**Crystals that contain sulfur: minimum direct gaps**

The table holds calculated minimum direct gaps. It covers 10 crystals that contain sulfur. The method is HSE06, and the program is VASP. Before these calculations, all structures had been relaxed with PBEsol. The mean atomic mass is derived from the formula, not from the calculations.

<table>
<tr><th>crystal</th><th>structure</th><th>mean atomic mass (u)</th><th>minimum direct gap (eV)</th></tr>
<tr><td>ZnSO4</td><td>F-43m</td><td>26.9</td><td>6.5</td></tr>
<tr><td>Na2CaZrS4</td><td>Pc</td><td>38.2</td><td>2.7</td></tr>
<tr><td>CaLi2ZrS4</td><td>Pc</td><td>34.2</td><td>2.7</td></tr>
<tr><td>K2LiVS4</td><td>Fddd</td><td>33.0</td><td>2.6</td></tr>
<tr><td>RbNbS3</td><td>Amm2</td><td>54.9</td><td>1.8</td></tr>
<tr><td>PdSeS</td><td>Pca2_1</td><td>72.5</td><td>1.5</td></tr>
<tr><td>MgSnSeS</td><td>R3m</td><td>63.5</td><td>1.1</td></tr>
<tr><td>Li3SbTe3S</td><td>R3m</td><td>69.7</td><td>1.1</td></tr>
<tr><td>Hg5PbS6</td><td>P3m1</td><td>116.9</td><td>0.8</td></tr>
<tr><td>Hg4SeS3</td><td>P3m1</td><td>122.2</td><td>0.2</td></tr>
</table>

The minimum direct gap ranges from 0.2 eV for Hg4SeS3 to 6.5 eV for ZnSO4. Crystals with a higher mean atomic mass mostly have a smaller minimum direct gap. Na2CaZrS4 and K2LiVS4 are one exception to this. The mean atomic mass of Na2CaZrS4 is higher (38.2 u against 33.0 u). Its minimum direct gap is larger (2.7 eV against 2.6 eV). For the 3 crystals that contain selenium, the minimum direct gap averages 0.9 eV. For all others it averages 2.6 eV.

Whether all of these crystals can be made is not shown by these calculations. Some have never been made.